The table lists the mean nearest-neighbour distance and lattice parameter c of 6 crystals of space group P-31c, calculated with PET-OMAD-S in UPET.

| crystal | mean nearest-neighbour distance (Å) | c (Å) |
|---|---|---|
| Mo3O | 2.1572 | 9.8585 |
| CaLiAlF6 | 1.8896 | 9.6233 |
| Cr3O | 1.9901 | 9.0504 |
| SrGeTeS6 | 2.4492 | 13.0434 |
| Ru3O | 2.2267 | 10.4067 |
| W3O | 2.1900 | 9.8255 |

The largest mean nearest-neighbour distance belongs to SrGeTeS6, at 2.4492 Å. The smallest mean nearest-neighbour distance belongs to CaLiAlF6, at 1.8896 Å. There is a general trend in the table. When the lattice parameter c is larger, the mean nearest-neighbour distance is in most cases larger as well. The trend does not hold for Mo3O and W3O. Although Mo3O has the larger lattice parameter c, 9.8585 Å compared with 9.8255 Å, its mean nearest-neighbour distance of 2.1572 Å is smaller than that of W3O, 2.1900 Å. The mean nearest-neighbour distance grows steadily down the group, as the series Cr3O 1.9901 Å, Mo3O 2.1572 Å, W3O 2.1900 Å shows.